**Results: mean nearest-neighbour distance and longitudinal speed of sound of crystals that contain magnesium**

The table below lists the mean nearest-neighbour distance and longitudinal speed of sound of 11 crystals that contain magnesium, as calculated with PBEsol in the unnamed plane-wave code.

| crystal | structure | mean nearest-neighbour distance (Å) | longitudinal speed of sound (km/s) |
|---|---|---|---|
| MgZnCd2Te4 | Pm | 2.71 | 3.4 |
| Mg2SnTe3 | Immm | 2.98 | 3.9 |
| MgCd3Se2S2 | P3m1 | 2.53 | 4.0 |
| Mg2ZnCd3O6 | Cm | 2.04 | 5.2 |
| Mg2Si2As3P | C2 | 2.37 | 5.6 |
| Mg2GeSnP4 | I-4 | 2.41 | 5.6 |
| Mg2ZnCdO4 | Pm | 1.99 | 5.9 |
| MgHfO3 | R3c | 2.03 | 6.3 |
| MgHfTiO5 | Amm2 | 1.95 | 6.7 |
| MgNiO3 | R-3 | 1.89 | 8.0 |
| MgTiGeO5 | Amm2 | 1.88 | 8.0 |

When the crystals are compared in pairs, the one with the larger mean nearest-neighbour distance usually has the lower longitudinal speed of sound. This does not hold for Mg2GeSnP4 compared with Mg2ZnCd3O6. With a larger mean nearest-neighbour distance, 2.41 Å versus 2.04 Å, Mg2GeSnP4 nonetheless has a higher longitudinal speed of sound, 5.6 km/s versus 5.2 km/s. The mean nearest-neighbour distances range from 1.88 Å for MgTiGeO5 to 2.98 Å for Mg2SnTe3.